### Log entry: band gap and lattice parameter a of crystals of space group Pmm2 that contain arsenic

Table of band gap and lattice parameter a for 12 crystals of space group Pmm2 that contain arsenic. The calculations were done in VASP 6.6.1 with r2SCAN+D3(BJ). For the mean atomic mass, the formula is all we need, so it isn't a result of the calculations.

| crystal | mean atomic mass (u) | band gap (eV) | a (Å) |
|---|---|---|---|
| Mg3AsP | 36 | 1.6 | 4.211 |
| Al4B4AsN7 | 20 | 1.6 | 2.889 |
| AlB3AsN3 | 22 | 1.1 | 2.832 |
| GaB3AsN3 | 27 | 1.1 | 2.842 |
| AlGaIn2As4 | 78 | 0.8 | 4.139 |
| AlInSbAs | 85 | 0.6 | 4.286 |
| AlGa2BAs4 | 60 | 0.6 | 3.858 |
| AlBAs2 | 47 | 0.6 | 3.634 |
| GaB5As6 | 48 | 0.5 | 3.456 |
| AlB7As8 | 44 | 0.5 | 3.423 |
| AlB3As4 | 45 | 0.2 | 3.505 |
| SiGeAs2Cl2 | 54 | 0.0 | 3.630 |

- The lattice parameter a runs from 2.832 Å for AlB3AsN3 up to 4.286 Å for AlInSbAs.
- Roughly speaking, lattice parameter a follows mean atomic mass: a higher mean atomic mass mostly goes with a larger lattice parameter a.
- GaB5As6 and Mg3AsP don't fit this. The mean atomic mass of GaB5As6 is higher (48 u vs. 36 u), but its lattice parameter a of 3.456 Å is smaller than the 4.211 Å of Mg3AsP.
- If we group the 3 crystals that contain nitrogen on their own, their lattice parameter a averages 2.854 Å. The others average 3.794 Å.